This brief covers 9 sheets that contain sulfur. Their band gap, layer spacing and ionisation energy were calculated with r2SCAN+D3(BJ)-ATM, run in the unnamed code.

| crystal | form | band gap (eV) | layer spacing (Å) | ionisation energy (eV) |
|---|---|---|---|---|
| Li3AlGa2S6 | 3 layers | 2.7 | 5.15 | 7.077 |
| SnS2 | 5 layers | 1.9 | 6.01 | 7.049 |
| ZrHfSn2S8 | 2 layers | 1.6 | 5.99 | 6.925 |
| ZrHfS4 | 2 layers | 1.5 | 5.91 | 6.734 |
| BiSbS3 | 3 layers | 0.9 | 9.29 | 5.980 |
| GaS | 4 layers | 2.1 | 7.81 | 5.960 |
| WS2 | 2 layers | 1.5 | 6.28 | 5.526 |
| MoSeS | 2 layers | 1.3 | 6.50 | 5.471 |
| CaBiS2F | 2 layers | 0.8 | 13.77 | 5.027 |

- Where the ionisation energy is higher, the layer spacing is mostly smaller.
- For SnS2 and ZrHfS4 the order is different: SnS2 has the higher ionisation energy (7.049 eV versus 6.734 eV), while its layer spacing (6.01 Å) is larger than that of ZrHfS4 (5.91 Å).
- BiSbS3 relative to WS2 is a further case. Its ionisation energy is higher (5.980 eV and 5.526 eV respectively), whereas its layer spacing is larger (9.29 Å and 6.28 Å respectively).